**Computed values of substitution energy and change in volume per atom: aluminium-doped crystals**

Values of substitution energy and change in volume per atom are given for 9 aluminium-doped crystals. All were calculated with PET-OMAD-S+D3(BJ) in UPET.

```
crystal     crystal structure                                                               defect  substitution energy (eV)  change in volume (%)
Ru4Si3Ge                   R3                                           Al-doped, cell of 32 atoms                      −0.5                  −0.3
Ga3InCu4O8               P2/m                                           Al-doped, cell of 32 atoms                      −2.7                  −1.1
Si7Ge6C                    R3                                           Al-doped, cell of 28 atoms                       0.5                   0.6
Cu2ZnSnSe4                I-4                                           Al-doped, cell of 32 atoms                      −0.2                   2.3
Mg5ZnO6                  C2/m                                           Al-doped, cell of 24 atoms                       1.8                   0.2
SiC                    P6_3mc                                           Al-doped, cell of 48 atoms                       1.6                   0.7
Y2O3                    P-3m1                                           Al-doped, cell of 45 atoms                       2.3                  −0.5
TiO2                 P4_2/mnm  Al-doped, +1.2% biaxial strain in the (001) plane, cell of 24 atoms                       2.5                  −0.5
MgGeP2                  I-42d                                           Al-doped, cell of 32 atoms                      −0.4                   0.2
```

The substitution energy is highest for Al-doped TiO2 (2.5 eV) and lowest for Al-doped Ga3InCu4O8 (−2.7 eV). No clear relation between change in volume per atom and substitution energy is seen in this table.